## A table of density, band gap and volume per atom for crystals of space group I4_1/amd that contain oxygen

This table gives calculated values of density, band gap and volume per atom for 10 crystals of space group I4_1/amd that contain oxygen. The calculations were done with r2SCAN+rVV10 in VASP.

```json
[
  {"crystal": "LiAlO2", "density (g/cm³)": 3.56, "band gap (eV)": 7.18, "volume per atom (Å³)": 7.693},
  {"crystal": "CsReO4", "density (g/cm³)": 5.14, "band gap (eV)": 4.56, "volume per atom (Å³)": 20.623},
  {"crystal": "NaReO4", "density (g/cm³)": 4.79, "band gap (eV)": 4.19, "volume per atom (Å³)": 15.774},
  {"crystal": "LiGaO2", "density (g/cm³)": 5.25, "band gap (eV)": 4.17, "volume per atom (Å³)": 8.586},
  {"crystal": "LaVO4", "density (g/cm³)": 4.67, "band gap (eV)": 3.39, "volume per atom (Å³)": 15.057},
  {"crystal": "LiInO2", "density (g/cm³)": 5.92, "band gap (eV)": 2.56, "volume per atom (Å³)": 10.784},
  {"crystal": "NiO2", "density (g/cm³)": 5.15, "band gap (eV)": 0.00, "volume per atom (Å³)": 9.741},
  {"crystal": "RuO2", "density (g/cm³)": 6.17, "band gap (eV)": 0.00, "volume per atom (Å³)": 11.947},
  {"crystal": "IrO2", "density (g/cm³)": 10.20, "band gap (eV)": 0.00, "volume per atom (Å³)": 12.162},
  {"crystal": "BiO2", "density (g/cm³)": 7.64, "band gap (eV)": 0.00, "volume per atom (Å³)": 17.457}
]
```

Broadly speaking, where the density is higher, the band gap is smaller. Compared with LaVO4, CsReO4 has the higher density (5.14 g/cm³ against 4.67 g/cm³), yet its band gap of 4.56 eV is larger than the 3.39 eV of LaVO4. For LiAlO2 7.18 eV, LiGaO2 4.17 eV, LiInO2 2.56 eV, where a single element moves down its group, the band gap falls steadily from one crystal to the next. Although LiGaO2 and NiO2 are almost level in density (5.25 g/cm³ against 5.15 g/cm³), the band gap of LiGaO2 is 4.17 eV and that of NiO2 is 0.00 eV.